The table holds the defect formation energy, outward shift of the neighbours and maximum shift of a host atom of 10 point defects in crystals that contain lead. All values are my own calculations with PBEsol, run in CP2K.

\begin{tabular}{lrrrrr}
\hline
crystal & crystal structure & defect & defect formation energy (eV) & mean outward shift of neighbours (Å) & max. shift of a host atom (Å) \\
\hline
PbClF & P4/nmm & Pb vacancy, cell of 23 atoms & 5.768 & 0.2 & 0.40 \\
SnPb3S4 & P4/mmm & S-on-Sn antisite, cell of 32 atoms & 3.025 & 0.2 & 0.28 \\
Ge2PbC3 & P3m1 & Ge vacancy (site 2 of 2), cell of 23 atoms & 3.749 & 0.1 & 0.36 \\
SnPb5Se2S4 & Cmmm & S-on-Pb antisite (site 3 of 3), cell of 24 atoms & 2.916 & 0.1 & 0.25 \\
SnPbO3 & cubic perovskite & Sn vacancy, cell of 39 atoms & 8.896 & 0.0 & 0.44 \\
PbTe & rock salt & Pb-on-Te antisite, cell of 32 atoms & 1.413 & 0.0 & 0.02 \\
Au2Pb & cubic Laves & Au vacancy, cell of 23 atoms & 0.661 & 0.0 & 0.07 \\
Pb4Se3S & Pmmm & S-on-Se antisite (site 1 of 2), cell of 32 atoms & -0.088 & 0.0 & 0.05 \\
PbSe & I4/mmm & Se vacancy, +1\% biaxial strain in the (001) plane, cell of 31 atoms & 2.244 & -0.1 & 0.07 \\
Ge3PbTe4 & Cm & Ge-on-Te antisite (site 3 of 3), cell of 24 atoms & 1.687 & -0.2 & 0.32 \\
\hline
\end{tabular}

- The highest defect formation energy here belongs to the Sn vacancy in SnPbO3, at 8.896 eV. At the other end is the S-on-Se antisite in Pb4Se3S, with -0.088 eV.
- Crystals with a larger maximum shift of a host atom mostly have a higher defect formation energy as well, though not without exceptions.
- An exception I find is the Ge-on-Te antisite in Ge3PbTe4, whose maximum shift of a host atom (0.32 Å) is larger than that of the S-on-Pb antisite in SnPb5Se2S4 (0.25 Å) while its defect formation energy (1.687 eV) is lower than that of the S-on-Pb antisite in SnPb5Se2S4 (2.916 eV).
- For the 3 entries that contain tin, the mean defect formation energy comes to 4.946 eV, compared with 2.205 eV for all others.

The defects are neutral, and their energies are for atoms exchanged with the pure elements.